### Crystals of the CsCl type, with calculated band gaps

For 7 crystals of the CsCl type we calculated the band gaps with r2SCAN+rVV10, using the unnamed plane-wave code, and collected the results in the table below. The mean atomic mass is included for reference. It follows from the formula and involves no calculation of the crystal.

```
crystal  mean atomic mass (u)  band gap (eV)
LiH                         4           1.08
MgO                        20           3.52
KF                         29           7.85
KCl                        37           5.87
KBr                        60           4.80
AgCl                       72           1.20
KI                         83           4.07
```

The band gap ranges from 1.08 eV for LiH to 7.85 eV for KF. Within this set, there is no clear link between band gap and mean atomic mass. The band gap decreases steadily as one element moves down its group of the periodic table: KF 7.85 eV, KCl 5.87 eV, KBr 4.80 eV, KI 4.07 eV. If you separate the 4 crystals that contain potassium from the others, their mean band gap is 5.65 eV, against 1.93 eV for the remainder.